**Computed ionisation energy, electron affinity and band gap for a set of films that contain nitrogen**

Using VASP with HSE03, I calculated the ionisation energy, electron affinity and band gap of 11 films that contain nitrogen, and these are the values. The geometries used here had been relaxed with r2SCAN in advance.

```
crystal	crystal structure	film	ionisation energy (eV)	electron affinity (eV)	band gap (eV)
YScN2(010)	C2/m	9.9 Å	3.55	2.103	1.45
Sc3AlN4(010)	C2/m	4.6 Å	3.91	2.784	1.13
Sc3InN4(100)	I4/mmm	4.5 Å	4.31	2.270	2.04
SiGeSnN4(010)	P2_1/m	7.9 Å	6.23	5.308	0.92
Sc5InN6(100)	C2/m	9.6 Å	3.79	2.415	1.38
Sc4AlN5(010)	Immm	8.9 Å	4.08	2.843	1.24
Ga3AsN2(110)	Cmc2_1	10.3 Å	5.77	3.871	1.90
ScGaN2(11-20)	P3m1	6.7 Å	4.91	2.169	2.74
AlGaPN(11-20)	P3m1	5.2 Å	5.73	3.908	1.83
AlGa2B3N6(010)	Cm	4.3 Å	5.52	3.868	1.65
HfGeN2O(010)	Cc	12.3 Å	5.41	2.702	2.71
```

SiGeSnN4(010) has the largest electron affinity in the table (5.308 eV), and YScN2(010) has the smallest electron affinity (2.103 eV). Broadly, the ionisation energy rises with the electron affinity across the table, though not in every case. One exception is Sc3AlN4(010): its electron affinity is larger than that of ScGaN2(11-20) (2.784 eV against 2.169 eV), yet its ionisation energy is lower (3.91 eV against 4.91 eV). Averaged over the 6 crystals that contain scandium, the electron affinity is 2.431 eV, against 3.931 eV for the rest.